Elastic constant C33 and elastic constant C13 of crystals of space group P4mm that contain platinum

For 13 crystals of space group P4mm that contain platinum, the table gives the elastic constant C33 and elastic constant C13. These values come from calculations with PET-MAD-S 1.6, carried out in UPET.

```
crystal,C33 (GPa),C13 (GPa)
Cu2Hg3Pt3,123,93.4
LaYGa4Pt4,147,112.4
LaYPt4Ge4,172,115.2
AgAu3PtIr,172,122.5
NbCuPtRu,331,127.6
HfTaZnPt,209,140.4
TiTaZnPt,224,140.5
Cu2PtRh,228,157.1
TiNbPtRu,273,165.3
NbAlPtRu,283,166.2
PtRhIr2,415,174.6
PtRhMo2,380,177.0
PtRhRu2,396,181.7
```

The highest elastic constant C33 in the table belongs to PtRhIr2, at 415 GPa, and the lowest to Cu2Hg3Pt3, at 123 GPa. If we compare the elastic constant C13 with the elastic constant C33, we find that the two rise together for the most part. One exception is Cu2PtRh compared with NbCuPtRu. Although the elastic constant C13 of Cu2PtRh is higher, at 157.1 GPa against 127.6 GPa, its elastic constant C33 of 228 GPa is lower than the 331 GPa of NbCuPtRu. If we separate out the 4 crystals that contain rhodium, their mean elastic constant C33 is 355 GPa, against 215 GPa for the rest.